## Point defects in crystals that contain arsenic and their calculated maximum atomic spin moment and gap between filled and empty levels

The table below lists the maximum atomic spin moment and gap between filled and empty levels of 10 point defects in crystals that contain arsenic, all of which were calculated with HSEsol in VASP 6.6.1. The structures used here were not relaxed in the present calculations but had previously been relaxed with PBEsol.

| crystal | crystal structure | defect | max. spin moment of an atom (μB) | gap between filled and empty levels (eV) |
|---|---|---|---|---|
| GaInAs2 | R3m | Ga-on-As antisite (next to 1 Ga and 3 In), cell of 28 atoms | 0.000 | 0.00 |
| In2AsP | P3m1 | P-on-In antisite (next to 1 As and 3 P), cell of 36 atoms | 0.000 | 0.73 |
| K4ZnAs2 | R-3m | Li interstitial, cell of 29 atoms | 0.014 | 0.00 |
| Ca2AsCl | P3m1 | Cl vacancy, +1.5% biaxial strain in the (0001) plane, cell of 35 atoms | 0.021 | 0.71 |
| Al2AsP | Cm | As vacancy (site 3 of 3), cell of 47 atoms | 0.062 | 0.46 |
| CsY2AsC | P4mm | P-doped, cell of 30 atoms | 0.099 | 0.29 |
| MoAsBr | – | Se-doped, sheet, cell of 36 atoms | 0.144 | 0.50 |
| In6AsP5 | C222 | 10% Ge | 0.189 | 0.00 |
| Al3Tl3SbAs2P3 | P31m | Tl vacancy (next to 3 P and 1 Sb), cell of 35 atoms | 0.319 | 0.19 |
| As2Se3 | – | 16.7% I, sheet | 0.358 | 0.22 |

In the present set, the gap between filled and empty levels varies without any clear dependence on the maximum atomic spin moment.